# Calculated volume per atom, effective electron mass, density and minimum direct gap for crystals of space group P3m1 that contain oxygen

Below you'll find volume per atom, effective electron mass, density and minimum direct gap of 9 crystals of space group P3m1 that contain oxygen, as calculated with r2SCAN+rVV10 in the unnamed code.

```
crystal     volume per atom (Å³)  electron mass (mₑ)  density (g/cm³)  minimum direct gap (eV)
MgZn2Ge3O6                  14.7                 0.4              4.4                     0.68
Si3GeO8                     17.7                 0.6              2.2                     5.42
MgZn2Sn3O6                  15.8                 0.6              5.3                     1.08
Si3CO8                      15.0                 0.6              2.1                     5.70
W2MoO6                      11.2                 0.6              9.2                     1.37
MgHfGe2O5                   15.0                 0.7              5.3                     1.48
MgZrGe2O5                   15.1                 0.7              4.2                     1.51
ZrSi3O8                     19.7                 0.7              2.1                     4.86
Si3SnO8                     19.3                 0.8              2.4                     3.85
```

Mostly, the crystals with a larger minimum direct gap show a lower density. W2MoO6 goes against this: its minimum direct gap is larger than that of MgZn2Ge3O6 (1.37 eV against 0.68 eV), yet its density is higher, 9.2 g/cm³ against 4.4 g/cm³. The 4 crystals that contain silicon have a mean density of 2.2 g/cm³, the others one of 5.7 g/cm³.

Keep in mind that some of these crystals exist only on paper, and calculations of this kind cannot tell whether each one can be made.